Here we list 11 crystals that contain titanium together with their effective electron mass and density. The values are results of r2SCAN+rVV10 calculations that we run in the unnamed code.

| crystal | structure | electron mass (mₑ) | density (g/cm³) |
|---|---|---|---|
| TiGaCl6 | R3 | 2.8 | 2.9 |
| TiZn4SiO8 | F-43m | 0.3 | 5.5 |
| SrHfTiPbO6 | Pmmm | 0.8 | 7.9 |
| ZrTi3Ni4Ge4 | P-43m | 0.9 | 6.9 |
| TiSnPb2O6 | Fm-3m | 0.3 | 8.8 |
| TiSiO4 | P6_3mc | 2.9 | 1.9 |
| BaTiO3 | cubic perovskite | 0.6 | 6.1 |
| Ti2SiSnO8 | Cmm2 | 1.7 | 5.1 |
| Y2TiSiO7 | Cm | 3.0 | 4.0 |
| KLaTi2O6 | I-42m | 1.1 | 5.2 |
| TiNiGe | half-Heusler | 0.9 | 6.8 |

The table places TiSnPb2O6 at one end of the density range, with 8.8 g/cm³, and TiSiO4 at the other, with 1.9 g/cm³. Crystals with a higher density mostly have a smaller effective electron mass. The tendency does not hold for ZrTi3Ni4Ge4 and TiZn4SiO8. With 6.9 g/cm³ against 5.5 g/cm³, ZrTi3Ni4Ge4 has the higher density, yet its effective electron mass (0.9 mₑ) is larger than that of TiZn4SiO8 (0.3 mₑ). The 4 crystals that contain silicon have a mean density of 4.1 g/cm³, the others one of 6.4 g/cm³.